The table lists the maximum gap near the Fermi level, substitution energy and distance to the site's neighbours of 11 boron-doped crystals, calculated with PBE in GPAW.

```
crystal    crystal structure                                                              defect  max. gap near the Fermi level (eV)  substitution energy (eV)  mean distance to neighbours (Å)
Si5GeSnC5                 R3                                           B-doped, cell of 24 atoms                               1.381                      1.34                             1.70
Si7Ge                  P-4m2    B-doped, −3% biaxial strain in the (001) plane, cell of 32 atoms                               0.243                      0.41                             2.07
Si2Ge                     Cm                                           B-doped, cell of 24 atoms                               0.246                      0.68                             2.11
Si3SnC4                 P3m1                                           B-doped, cell of 32 atoms                               0.394                      0.89                             2.07
LiC                     Immm  B-doped, −1.5% biaxial strain in the (100) plane, cell of 32 atoms                               1.752                      2.60                             1.37
Si5SnC6                   Cm                                           B-doped, cell of 24 atoms                               1.811                      1.63                             2.00
SiC7                   P-42m  B-doped, +0.8% biaxial strain in the (001) plane, cell of 32 atoms                               1.755                      0.35                             1.71
Si                   diamond                                           B-doped, cell of 32 atoms                               0.549                      0.67                             2.07
SiGe                    Amm2  B-doped, −1.2% biaxial strain in the (100) plane, cell of 32 atoms                               0.324                      0.79                             2.14
SiC              zinc blende                                           B-doped, cell of 54 atoms                               1.332                      2.40                             1.77
SiGe2                     Pm                                           B-doped, cell of 24 atoms                               0.311                      0.80                             2.13
```

The largest distance to the site's neighbours belongs to B-doped SiGe with 2.14 Å, the smallest distance to the site's neighbours to B-doped LiC with 1.37 Å. Crystals with larger maximum gaps near the Fermi level mostly have smaller distances to the site's neighbours. The trend does not always hold. B-doped Si5SnC6 has a larger maximum gap near the Fermi level than B-doped Si5GeSnC5 (1.811 eV against 1.381 eV), yet its distance to the site's neighbours is larger: 2.00 Å compared with 1.70 Å. The tendency likewise fails for B-doped SiGe and B-doped Si7Ge. With 0.324 eV against 0.243 eV, B-doped SiGe has the larger maximum gap near the Fermi level, while its distance to the site's neighbours (2.14 Å) is larger than that of B-doped Si7Ge (2.07 Å). For B-doped LiC the maximum gap near the Fermi level is 1.752 eV, for B-doped SiC7 it is 1.755 eV, almost the same. The distance to the site's neighbours, by contrast, is 1.37 Å for B-doped LiC and 1.71 Å for B-doped SiC7. Each defect is neutral. Its energy assumes that atoms are exchanged with the pure elements.